### Crystals of three elements: density and mean nearest-neighbour distance

For 7 crystals of three elements, we calculated the density and mean nearest-neighbour distance. The calculations used PET-OMat-S and were carried out in UPET. The mean atomic mass needs no simulation. Each formula determines it.

```json
[
  {"crystal": "Si3Ge5C4 (Pm)", "density (g/cm³)": 4.588, "mean atomic mass (u)": 41.29, "mean nearest-neighbour distance (Å)": 1.9441},
  {"crystal": "MgTa2O6 (P4_2/mnm)", "density (g/cm³)": 7.580, "mean atomic mass (u)": 53.58, "mean nearest-neighbour distance (Å)": 2.0055},
  {"crystal": "WMoN (Imma)", "density (g/cm³)": 13.226, "mean atomic mass (u)": 97.93, "mean nearest-neighbour distance (Å)": 2.1180},
  {"crystal": "Fe3NiPt (P4mm)", "density (g/cm³)": 11.171, "mean atomic mass (u)": 84.26, "mean nearest-neighbour distance (Å)": 2.5309},
  {"crystal": "Hg5Se2S3 (R3m)", "density (g/cm³)": 7.326, "mean atomic mass (u)": 125.71, "mean nearest-neighbour distance (Å)": 2.6265},
  {"crystal": "In3As2P (I-4m2)", "density (g/cm³)": 5.091, "mean atomic mass (u)": 87.55, "mean nearest-neighbour distance (Å)": 2.6369},
  {"crystal": "HgPtPb4 (I422)", "density (g/cm³)": 12.393, "mean atomic mass (u)": 204.08, "mean nearest-neighbour distance (Å)": 3.0753}
]
```

Look down the table, and a pattern appears. A larger mean nearest-neighbour distance generally goes with a higher mean atomic mass. The tendency does not hold for Fe3NiPt and WMoN. Of the two, Fe3NiPt has the larger mean nearest-neighbour distance, at 2.5309 Å compared with 2.1180 Å. But its mean atomic mass of 84.26 u is lower than the 97.93 u of WMoN.